The table lists electronic permittivity, birefringence and minimum direct gap for 14 crystals of three elements. All values were calculated with PBEsol in the unnamed code.

```json
[
  {"crystal": "Sr3PbO4", "structure": "Pm-3m", "electronic relative permittivity": 6.12, "birefringence, extraordinary less ordinary index": 0.00, "minimum direct gap (eV)": 1.472},
  {"crystal": "HfRhSb", "structure": "half-Heusler", "electronic relative permittivity": 15.88, "birefringence, extraordinary less ordinary index": 0.00, "minimum direct gap (eV)": 1.680},
  {"crystal": "SrTiO3", "structure": "I4/mcm", "electronic relative permittivity": 6.33, "birefringence, extraordinary less ordinary index": 0.01, "minimum direct gap (eV)": 1.977},
  {"crystal": "BaSr3O4", "structure": "Pm-3m", "electronic relative permittivity": 3.98, "birefringence, extraordinary less ordinary index": 0.00, "minimum direct gap (eV)": 2.321},
  {"crystal": "Y2Ti2O7", "structure": "Fd-3m", "electronic relative permittivity": 5.97, "birefringence, extraordinary less ordinary index": 0.00, "minimum direct gap (eV)": 2.865},
  {"crystal": "ScAl2N3", "structure": "P3m1", "electronic relative permittivity": 5.53, "birefringence, extraordinary less ordinary index": -0.01, "minimum direct gap (eV)": 2.943},
  {"crystal": "BaTiO3", "structure": "R-3", "electronic relative permittivity": 4.96, "birefringence, extraordinary less ordinary index": -0.15, "minimum direct gap (eV)": 3.626},
  {"crystal": "SrZrO3", "structure": "R3c", "electronic relative permittivity": 4.65, "birefringence, extraordinary less ordinary index": -0.03, "minimum direct gap (eV)": 3.806},
  {"crystal": "SrCd2F6", "structure": "P-3m1", "electronic relative permittivity": 2.69, "birefringence, extraordinary less ordinary index": -0.01, "minimum direct gap (eV)": 4.047},
  {"crystal": "YGaO3", "structure": "R-3c", "electronic relative permittivity": 4.67, "birefringence, extraordinary less ordinary index": -0.08, "minimum direct gap (eV)": 4.105},
  {"crystal": "ZrHf3O8", "structure": "P-4m2", "electronic relative permittivity": 5.28, "birefringence, extraordinary less ordinary index": -0.12, "minimum direct gap (eV)": 4.331},
  {"crystal": "CaTiF6", "structure": "Fm-3m", "electronic relative permittivity": 2.15, "birefringence, extraordinary less ordinary index": 0.00, "minimum direct gap (eV)": 4.888},
  {"crystal": "ScInF6", "structure": "R-3", "electronic relative permittivity": 2.24, "birefringence, extraordinary less ordinary index": 0.01, "minimum direct gap (eV)": 5.957},
  {"crystal": "CaHfF6", "structure": "Fm-3m", "electronic relative permittivity": 1.96, "birefringence, extraordinary less ordinary index": 0.00, "minimum direct gap (eV)": 7.537}
]
```

CaHfF6 has the largest minimum direct gap in the table, at 7.537 eV. Sr3PbO4 has the smallest, at 1.472 eV. A tendency is seen: as the minimum direct gap rises, the electronic permittivity mostly falls. Compare ZrHf3O8 (minimum direct gap 4.331 eV, electronic permittivity 5.28) with BaSr3O4 (minimum direct gap 2.321 eV, electronic permittivity 3.98). ZrHf3O8 has the larger minimum direct gap, yet the higher electronic permittivity. A mean minimum direct gap of 5.607 eV is found for the 4 crystals that contain fluorine, against 2.913 eV for the rest.